Each row of the table is one of 9 point defects in crystals that contain cadmium. The columns hold distance to the site's neighbours and maximum atomic spin moment. These were obtained from calculations with PBEsol in Quantum ESPRESSO.

```
crystal	crystal structure	defect	mean distance to neighbours (Å)	max. spin moment of an atom (μB)
MgCdF4	Cmmm	6.25% O, +1.5% biaxial strain in the (010) plane	2.247	0.8
CdSeO3	Pnma	8.33% N	1.754	0.4
MgZn2CdO4	Pm	P-doped, cell of 32 atoms	2.422	0.2
CdCl2	–	S-doped, sheet, cell of 36 atoms	2.549	0.5
ZnIn4CdO8	F-43m	N-doped, cell of 28 atoms	2.161	0.5
Zn2CdO3	P6_3mc	As-doped, cell of 36 atoms	2.496	0.3
HfCdAs2O8	I-4m2	Ge-doped, cell of 36 atoms	1.762	0.1
MgZnCdO3	P3m1	N-doped, cell of 24 atoms	2.213	0.4
ZnCdO2	P3m1	Ag-doped, cell of 36 atoms	2.189	0.3
```

No clear tendency links the distance to the site's neighbours to the maximum atomic spin moment in these data. For CdSeO3 with 8.33% N the distance to the site's neighbours is 1.754 Å, and for Ge-doped HfCdAs2O8 it is 1.762 Å. These are close. The maximum atomic spin moment is 0.4 μB and 0.1 μB, which is a clear difference.